All 12 crystals of space group R-3m that contain silicon in the table were run through the unnamed code with r2SCAN to obtain their density and c-axis Drude plasma energy.

```
crystal  density (g/cm³)  c-axis Drude plasma energy (eV)
TaSiC2               9.9                            6.348
HfNbSi2              7.6                            3.698
ZrTaSi2              7.5                            4.361
TiTaSi2              7.1                            4.366
HfNiSi4              6.3                            4.154
ZrMoSi2              5.8                            2.445
ZrNbSi2              5.5                            3.320
BaSi2                3.9                            2.074
YSi2                 3.8                            3.197
Y2Si                 3.8                            2.874
SrSi2                3.2                            2.324
CaSi2                2.4                            2.529
```

Range of density: from 2.4 g/cm³ for CaSi2 up to 9.9 g/cm³ for TaSiC2. Crystals with a higher density tend to have a higher c-axis Drude plasma energy as well, though not in every case. Compared with YSi2, ZrMoSi2 has a higher density, 5.8 g/cm³ against 3.8 g/cm³, and nevertheless a lower c-axis Drude plasma energy, 2.445 eV against 3.197 eV. Averaged over the 3 crystals that contain tantalum, the density is 8.2 g/cm³. The remaining crystals average 4.7 g/cm³. Replacing one element by the next one down its group raises the density every time: CaSi2 2.4 g/cm³, SrSi2 3.2 g/cm³, BaSi2 3.9 g/cm³.